The table below lists the distance to the site's neighbours and change in volume per atom of 7 titanium-doped crystals that contain sulfur, all calculated with r2SCAN+D3(BJ) in the unnamed plane-wave code.

| crystal | crystal structure | defect | mean distance to neighbours (Å) | change in volume (%) |
|---|---|---|---|---|
| Zr2HfTe2Se2S2 | C2 | Ti-doped, cell of 27 atoms | 2.617 | -1.55 |
| NbS3 | P-1 | Ti-doped, cell of 32 atoms | 2.539 | -0.89 |
| ZrSnS4 | P-3m1 | Ti-doped, cell of 24 atoms | 2.460 | -1.89 |
| Hf2TaSnS8 | P3m1 | Ti-doped, cell of 48 atoms | 2.450 | -0.97 |
| HfNbSnS6 | P3m1 | Ti-doped, cell of 36 atoms | 2.446 | -1.28 |
| ZnS | P6_3mc | Ti-doped, cell of 48 atoms | 2.425 | 0.80 |
| Cu2ZnSnS4 | I-4 | Ti-doped, cell of 40 atoms | 2.310 | 0.97 |

- As a rule of thumb for this set, the larger the change in volume per atom, the smaller the distance to the site's neighbours, with some exceptions.
- One exception is Ti-doped NbS3. Its change in volume per atom is larger than that of Ti-doped HfNbSnS6 (-0.89 % against -1.28 %), yet its distance to the site's neighbours is larger (2.539 Å against 2.446 Å).
- Among the crystals in the table, Ti-doped Cu2ZnSnS4 has the largest change in volume per atom at 0.97 %, and Ti-doped ZrSnS4 has the smallest at -1.89 %.
- If you split the table, the 3 crystals that contain hafnium come to a mean change in volume per atom of -1.27 %, compared with -0.25 % for the rest.